## Effective hole mass, effective electron mass and minimum direct gap of crystals of space group Pm

The table below lists the effective hole mass, effective electron mass and minimum direct gap of 14 crystals of space group Pm, as calculated with mBJ in VASP 6.6.1. These calculations start from structures that had already been relaxed with PBE. The mean atomic mass given in the table is not a result of the calculations but follows directly from the formula.

```json
[
  {"crystal": "ZrSi2GeO8", "hole mass (mₑ)": 2.0, "electron mass (mₑ)": 0.872, "minimum direct gap (eV)": 2.729, "mean atomic mass (u)": 29.0},
  {"crystal": "YAlGa2N4", "hole mass (mₑ)": 1.7, "electron mass (mₑ)": 0.256, "minimum direct gap (eV)": 3.003, "mean atomic mass (u)": 38.9},
  {"crystal": "Mg3Zn4CdO8", "hole mass (mₑ)": 1.5, "electron mass (mₑ)": 0.392, "minimum direct gap (eV)": 2.980, "mean atomic mass (u)": 35.9},
  {"crystal": "YAl2InN4", "hole mass (mₑ)": 1.4, "electron mass (mₑ)": 0.286, "minimum direct gap (eV)": 2.638, "mean atomic mass (u)": 39.2},
  {"crystal": "YGa2BN4", "hole mass (mₑ)": 1.2, "electron mass (mₑ)": 0.313, "minimum direct gap (eV)": 3.087, "mean atomic mass (u)": 36.9},
  {"crystal": "Mg3Zn4CdS8", "hole mass (mₑ)": 0.8, "electron mass (mₑ)": 0.309, "minimum direct gap (eV)": 3.728, "mean atomic mass (u)": 44.0},
  {"crystal": "Al2InBN4", "hole mass (mₑ)": 0.8, "electron mass (mₑ)": 0.327, "minimum direct gap (eV)": 2.877, "mean atomic mass (u)": 29.5},
  {"crystal": "Al2GaInN4", "hole mass (mₑ)": 0.8, "electron mass (mₑ)": 0.276, "minimum direct gap (eV)": 2.575, "mean atomic mass (u)": 36.8},
  {"crystal": "Mg3Zn4CdSe8", "hole mass (mₑ)": 0.6, "electron mass (mₑ)": 0.224, "minimum direct gap (eV)": 2.818, "mean atomic mass (u)": 67.4},
  {"crystal": "ZnBeCd2Se4", "hole mass (mₑ)": 0.5, "electron mass (mₑ)": 0.201, "minimum direct gap (eV)": 2.184, "mean atomic mass (u)": 76.9},
  {"crystal": "Mg3Zn4CdTe8", "hole mass (mₑ)": 0.5, "electron mass (mₑ)": 0.198, "minimum direct gap (eV)": 2.311, "mean atomic mass (u)": 91.7},
  {"crystal": "AlIn5P6", "hole mass (mₑ)": 0.3, "electron mass (mₑ)": 0.134, "minimum direct gap (eV)": 1.675, "mean atomic mass (u)": 65.6},
  {"crystal": "Ga4SbAs2P", "hole mass (mₑ)": 0.2, "electron mass (mₑ)": 0.079, "minimum direct gap (eV)": 0.546, "mean atomic mass (u)": 72.7},
  {"crystal": "AlGa2InSb4", "hole mass (mₑ)": 0.1, "electron mass (mₑ)": 0.039, "minimum direct gap (eV)": 0.342, "mean atomic mass (u)": 96.0}
]
```

The effective hole mass is largest for ZrSi2GeO8, at 2.0 mₑ, and smallest for AlGa2InSb4, at 0.1 mₑ. As a rule, though with some exceptions, the crystals with a larger effective hole mass are also those with a larger effective electron mass. YAlGa2N4 departs from this trend. Its effective hole mass is larger than that of Al2InBN4 (1.7 mₑ against 0.8 mₑ), yet its effective electron mass is smaller (0.256 mₑ against 0.327 mₑ). The series Mg3Zn4CdO8 1.5 mₑ, Mg3Zn4CdS8 0.8 mₑ, Mg3Zn4CdSe8 0.6 mₑ, Mg3Zn4CdTe8 0.5 mₑ, in which one element descends its group, shows an effective hole mass that decreases throughout.